Calculated mean nearest-neighbour distance and density of states near the Fermi level of films that contain zirconium

Included here are 10 films that contain zirconium, each with its mean nearest-neighbour distance and density of states near the Fermi level. The calculations were carried out in the unnamed code at the PBEsol level.

\begin{tabular}{lrrrr}
\hline
crystal & crystal structure & film & mean nearest-neighbour distance (Å) & DOS within 0.2 eV of the Fermi level (states/eV per atom) \\
\hline
Zr3Hf2N5(100) & C2/m & 13.9 Å & 2.167 & 0.327 \\
Zr2Ta3C5(110) & – & 8 Å, Zr at the surface & 2.168 & 0.439 \\
Zr4CrN5(010) & Immm & 6.8 Å & 2.177 & 0.341 \\
Zr3Hf2C5(110) & – & 8 Å, Hf at the surface & 2.244 & 0.491 \\
Zr2AlC(10-10) & P6\_3/mmc & 5.7 Å & 2.354 & 0.890 \\
ZrTiSi2(010) & Pmn2\_1 & 6.7 Å & 2.481 & 0.557 \\
Zr2Fe(101) & I4/mcm & 10.4 Å & 2.537 & 1.228 \\
Zr2Cu(110) & C2/m & 6.0 Å & 2.615 & 1.028 \\
Th3ZrNi4(100) & – & 14 Å, Zr at the surface & 2.659 & 1.047 \\
ZrAg5(110) & P4/mmm & 8.3 Å & 2.838 & 0.611 \\
\hline
\end{tabular}

Across the set, density of states near the Fermi level ranges from 0.327 states/eV per atom for Zr3Hf2N5(100) to 1.228 states/eV per atom for Zr2Fe(101). Crystals with a higher density of states near the Fermi level generally also have a larger mean nearest-neighbour distance, although the pattern is not without exceptions. The trend does not hold for Zr2Fe(101) and ZrAg5(110). Although Zr2Fe(101) has the higher density of states near the Fermi level of the two (1.228 states/eV per atom versus 0.611 states/eV per atom), its mean nearest-neighbour distance of 2.537 Å is smaller than that of ZrAg5(110) (2.838 Å).